### Calculated maximum zone-centre phonon frequency without LO shift, bulk modulus and Young's modulus, crystals that contain manganese

For 11 crystals that contain manganese I ran PET-OMat-S calculations in UPET 0.3.1. The table gives the resulting maximum zone-centre phonon frequency without LO shift, bulk modulus and Young's modulus.

| crystal | structure | max. phonon at Γ, no LO shift (cm⁻¹) | bulk modulus (GPa) | Young's modulus (GPa) |
|---|---|---|---|---|
| MnNiC2O6 | R-3 | 1391.1 | 109.42 | 136.67 |
| Ta2MnSnO8 | C2/m | 898.7 | 56.64 | 85.65 |
| LuMnCoO4 | R3m | 663.6 | 149.81 | 150.44 |
| TiMn2MoO6 | R3 | 606.9 | 146.96 | 112.48 |
| VMnSi2 | P2_1 | 465.5 | 166.73 | 252.12 |
| MnAlIn | Fmmm | 351.3 | 85.75 | 128.34 |
| MnCo6Ni5 | P3m1 | 290.4 | 161.08 | 230.96 |
| NbMn | Cmmm | 258.2 | 154.93 | 175.65 |
| MnFeCo3Pt3 | Pmmm | 249.2 | 102.71 | 247.98 |
| Zr3Mn | P4/mmm | 199.7 | 100.74 | 50.83 |
| VMnAg5 | Cm | 182.6 | 85.52 | 86.53 |

A higher Young's modulus tends to go with a higher bulk modulus, though not in every case. One exception: MnFeCo3Pt3 has a higher Young's modulus than LuMnCoO4, 247.98 GPa against 150.44 GPa, but its bulk modulus is lower, 102.71 GPa against 149.81 GPa. The tendency fails likewise for VMnAg5 and Zr3Mn. Of the two, VMnAg5 has the higher Young's modulus (86.53 GPa versus 50.83 GPa), but its bulk modulus is lower, at 85.52 GPa versus 100.74 GPa.